**Worked example: volume per atom and density of crystals of two elements**

The volume per atom and density of 12 crystals of two elements were calculated with optB86b-vdW. The program was VASP. The results are in the table. The mean atomic mass was worked out from the formula. It is not a result of the calculations.

```
crystal    structure  mean atomic mass (u)  volume per atom (Å³)  density (g/cm³)
Al2O3           R-3c                    20                   8.6             3.92
BN               R3m                    12                   8.8             2.35
TiO          WC type                    32                   9.6             5.52
SnO2          rutile                    50                  12.4             6.75
NbRh          P4/mmm                    98                  15.5            10.46
SnO           P4/nmm                    67                  17.6             6.34
Au2Pb    cubic Laves                   200                  21.6            15.42
TaSe2      CdI2 type                   113                  21.8             8.59
SnS2       CdI2 type                    61                  23.1             4.38
ZrSe2      CdI2 type                    83                  25.2             5.48
Mg3Sb2         P-3m1                    63                  26.2             4.01
InTe       rock salt                   121                  30.4             6.63
```

Sort the crystals by mean atomic mass. The volume per atom then mostly grows as well. So a higher mean atomic mass tends to mean a larger volume per atom. The trend fails for NbRh and SnS2. Their mean atomic mass values are 98 u and 61 u. Their volume per atom values are 15.5 Å³ and 23.1 Å³. The volume per atom of NbRh is smaller, although its mean atomic mass is higher.

The volume per atom ranges from 8.6 Å³ for Al2O3 to 30.4 Å³ for InTe. The mean volume per atom is 12.1 Å³ for the 4 crystals that contain oxygen. For the others it is 21.6 Å³.